The table below gives the volume per atom and transverse speed of sound of 7 crystals of space group Pa-3, calculated with rVV10 in the unnamed code.

| crystal | volume per atom (Å³) | transverse speed of sound (km/s) |
|---|---|---|
| MoSe2 | 21.5 | 2.7 |
| VTe2 | 26.4 | 2.5 |
| MoTe2 | 26.7 | 2.3 |
| WTe2 | 25.9 | 2.2 |
| ZrTe2 | 31.3 | 1.9 |
| PdTe2 | 25.9 | 1.7 |
| PdSe2 | 21.2 | 1.6 |

Within this set of crystals, the volume per atom cannot be read off from the transverse speed of sound. Of the crystals listed, MoSe2 has the highest transverse speed of sound (2.7 km/s) and PdSe2 the lowest transverse speed of sound (1.6 km/s).